For 10 crystals of four elements, the volume per atom and density were calculated with r2SCAN using VASP. The results are given in the table below. The mean atomic mass was not calculated but followed directly from the formula of each crystal.

```json
[
  {"crystal": "Al6Ni2PtRh3 (P4mm)", "mean atomic mass (u)": 65.3, "volume per atom (Å³)": 12.94, "density (g/cm³)": 8.38},
  {"crystal": "AlIn2BSb4 (Pmm2)", "mean atomic mass (u)": 94.3, "volume per atom (Å³)": 29.02, "density (g/cm³)": 5.40},
  {"crystal": "AlTlAsP (Pmm2)", "mean atomic mass (u)": 84.3, "volume per atom (Å³)": 24.93, "density (g/cm³)": 5.62},
  {"crystal": "AlGa3TlAs5 (R3m)", "mean atomic mass (u)": 81.5, "volume per atom (Å³)": 24.24, "density (g/cm³)": 5.58},
  {"crystal": "AlAgHg2Te4 (I-42m)", "mean atomic mass (u)": 130.8, "volume per atom (Å³)": 33.04, "density (g/cm³)": 6.57},
  {"crystal": "Al5Ga3Sb2As6 (Cm)", "mean atomic mass (u)": 64.8, "volume per atom (Å³)": 24.33, "density (g/cm³)": 4.42},
  {"crystal": "Si2SnPbC2 (Imm2)", "mean atomic mass (u)": 67.7, "volume per atom (Å³)": 17.39, "density (g/cm³)": 6.46},
  {"crystal": "Li2BiSbS4 (P4/mmm)", "mean atomic mass (u)": 59.1, "volume per atom (Å³)": 20.71, "density (g/cm³)": 4.74},
  {"crystal": "Sr3Hf2NbO9 (P4/mmm)", "mean atomic mass (u)": 57.1, "volume per atom (Å³)": 13.73, "density (g/cm³)": 6.91},
  {"crystal": "NaFeSb2O6 (R3)", "mean atomic mass (u)": 41.8, "volume per atom (Å³)": 13.75, "density (g/cm³)": 5.05}
]
```

A tendency was seen for the mean atomic mass to be higher in crystals with a larger volume per atom. For Al5Ga3Sb2As6 and Si2SnPbC2, the relation was reversed: Al5Ga3Sb2As6 had the larger volume per atom (24.33 Å³, compared with 17.39 Å³), yet its mean atomic mass (64.8 u) was lower than that of Si2SnPbC2 (67.7 u). An additional deviation was observed between Li2BiSbS4 and Al6Ni2PtRh3. Compared with Al6Ni2PtRh3, Li2BiSbS4 showed a larger volume per atom (20.71 Å³ against 12.94 Å³), while its mean atomic mass was lower (59.1 u against 65.3 u). The mean volume per atom was 24.75 Å³ among the 6 crystals that contain aluminium and 16.39 Å³ among those that did not. The volume per atom was largest for AlAgHg2Te4 (33.04 Å³) and smallest for Al6Ni2PtRh3 (12.94 Å³).

Calculations of this kind do not show whether all of these crystals can be made, and some of them exist only on paper.